This brief covers 8 films that contain arsenic. For each, it gives minimum direct gap, electron affinity and ionisation energy. The values come from r2SCAN+rVV10 calculations run in the unnamed code. Structure relaxation used a different method: PBEsol.

| crystal | crystal structure | film | minimum direct gap (eV) | electron affinity (eV) | ionisation energy (eV) |
|---|---|---|---|---|---|
| AlGa4SbAs4(010) | Cm | 6.1 Å | 0.6 | 4.87 | 5.2 |
| AlInAsP(11-20) | R3m | 16.3 Å | 1.5 | 4.08 | 5.3 |
| Ga5Sb3AsP(100) | – | 8 Å, P at the surface | 1.0 | 3.98 | 5.0 |
| Mg2As2O7(110) | C2/m | 5.1 Å | 4.1 | 3.98 | 8.0 |
| Ga5Sb3As2(100) | – | 8 Å, As at the surface | 1.0 | 3.96 | 4.9 |
| GaIn3AsN3(11-20) | P3m1 | 3.6 Å | 1.7 | 3.94 | 5.6 |
| AlIn4As2P3(11-20) | R3m | 8.3 Å | 1.6 | 3.93 | 5.5 |
| In3AsPN(11-20) | P3m1 | 4.0 Å | 1.9 | 3.75 | 5.6 |

The minimum direct gap spans from 0.6 eV for AlGa4SbAs4(010) to 4.1 eV for Mg2As2O7(110). Sorting by minimum direct gap roughly sorts by ionisation energy too. The crystals with a larger minimum direct gap mostly show a higher ionisation energy. Not every pair fits. For Ga5Sb3As2(100), the minimum direct gap is 1.0 eV, larger than the 0.6 eV of AlGa4SbAs4(010). Its ionisation energy of 4.9 eV is lower than the 5.2 eV of AlGa4SbAs4(010). A mean minimum direct gap of 0.9 eV holds for the 3 crystals that contain antimony. The remaining ones average 2.2 eV.